### Computed Fermi velocity and density of states near the Fermi level for a set of crystals of space group I4/mmm that contain gold

Table 1 gives calculated values of Fermi velocity and density of states near the Fermi level for 11 crystals of space group I4/mmm that contain gold. The calculations used PBE and were run in FLEUR. Before these calculations, all structures had been relaxed with PBEsol. The mean atomic mass is included for reference. It is obtained from the formula rather than computed.

```
crystal,mean atomic mass (u),mean Fermi velocity (×10⁵ m/s),DOS within 0.2 eV of the Fermi level (states/eV per atom)
Au,197,13.85,0.28
In3Au,135,12.73,0.41
AlAu2,140,11.55,0.24
InAu3,176,10.80,0.30
AuSn2,145,9.75,0.34
MnAu2,150,8.15,0.31
ScAu2,146,5.74,0.35
Hf2Au,185,4.98,0.36
HfAu2,191,2.99,0.48
ZrAu2,162,2.45,0.54
TiAu2,147,2.25,0.56
```

The Fermi velocity ranges from 2.25 ×10⁵ m/s for TiAu2 to 13.85 ×10⁵ m/s for Au. Where the Fermi velocity is higher, the density of states near the Fermi level is usually lower. A counterexample is found in In3Au and MnAu2. With 12.73 ×10⁵ m/s against 8.15 ×10⁵ m/s, In3Au has the higher Fermi velocity. With 0.41 states/eV per atom against 0.31 states/eV per atom, its density of states near the Fermi level is still higher than that of MnAu2.